Here are band gaps for 9 crystals of space group I-4m2. The calculations used r2SCAN and were carried out in GPAW. The mean atomic mass is not a result of the calculations. It follows from the formula.

| crystal | mean atomic mass (u) | band gap (eV) |
|---|---|---|
| AlB2P3 | 23.6 | 0.867 |
| NaAgPdH4 | 34.5 | 0.393 |
| AlGa2N3 | 34.7 | 2.910 |
| Y2H2C | 38.4 | 0.586 |
| AlGa2P3 | 43.2 | 1.957 |
| ZrSnS4 | 56.4 | 1.174 |
| ZrCoRuSi2 | 61.5 | 0.000 |
| AlGa2As3 | 65.2 | 1.387 |
| CdPbSeS | 107.7 | 0.278 |

The band gap ranges from 0.000 eV for ZrCoRuSi2 to 2.910 eV for AlGa2N3. Knowing the mean atomic mass of a crystal here says little about its band gap. In AlGa2N3 2.910 eV, AlGa2P3 1.957 eV, AlGa2As3 1.387 eV, one element goes down its group of the periodic table. The band gap decreases steadily along the series.